Below are calculated values of formation energy, maximum atomic spin moment, lattice parameter a and degree of spin polarisation near the Fermi level for 7 crystals with the cubic Laves structure. The calculations used PBEsol in VASP 6.6.1.

| crystal | formation energy (eV/atom) | max. spin moment of an atom (μB) | a (Å) | degree of spin polarisation (%) |
|---|---|---|---|---|
| SrCo2 | 0.39 | 1.389 | 7.32 | 69.27 |
| Fe2Ni | 0.18 | 1.944 | 6.44 | 32.03 |
| GdMn2 | 0.16 | 6.874 | 7.15 | 2.21 |
| CeMg2 | 0.09 | 0.865 | 8.50 | 65.73 |
| Li2Eu | 0.02 | 6.741 | 8.61 | 49.68 |
| GdMg2 | −0.08 | 6.847 | 8.50 | 6.79 |
| GdZn2 | −0.35 | 6.875 | 7.63 | 23.61 |

- The maximum atomic spin moment ranges from 0.865 μB for CeMg2 to 6.875 μB for GdZn2.
- Crystals with a higher degree of spin polarisation near the Fermi level mostly have a smaller maximum atomic spin moment. The tendency has exceptions.
- Compare SrCo2 with CeMg2. The degree of spin polarisation near the Fermi level of SrCo2 is higher, at 69.27 % versus 65.73 %. Its maximum atomic spin moment, at 1.389 μB versus 0.865 μB, is larger all the same.
- The 3 crystals that contain gadolinium have a mean maximum atomic spin moment of 6.865 μB. The others have a mean of 2.735 μB.